The table below lists the band gap and density of 7 crystals of space group Pm that contain oxygen, as calculated with PBEsol in VASP 6.6.1. Unlike the other columns, the mean atomic mass was taken from the formula rather than calculated.

| crystal | mean atomic mass (u) | band gap (eV) | density (g/cm³) |
|---|---|---|---|
| Nb2SnPb3O9 | 71.3 | 1.87 | 7.82 |
| ZrHf2SnO8 | 57.9 | 3.04 | 8.35 |
| MgCd3Sn2O8 | 51.9 | 0.93 | 7.03 |
| CuSbTe2O8 | 47.4 | 0.00 | 4.84 |
| CdCo3O4 | 44.2 | 0.00 | 6.13 |
| Mg2ZnNiO4 | 29.6 | 0.00 | 4.22 |
| CuSiH2O4 | 19.7 | 0.45 | 4.33 |

The density and the band gap generally rose together: a higher density mostly went with a larger band gap. Compared with CuSiH2O4, CdCo3O4 had a higher density, 6.13 g/cm³ against 4.33 g/cm³, and yet a smaller band gap, 0.00 eV against 0.45 eV, contrary to the tendency. For the 3 crystals in the table that contain tin, the band gap averaged 1.95 eV. The remaining crystals averaged 0.11 eV.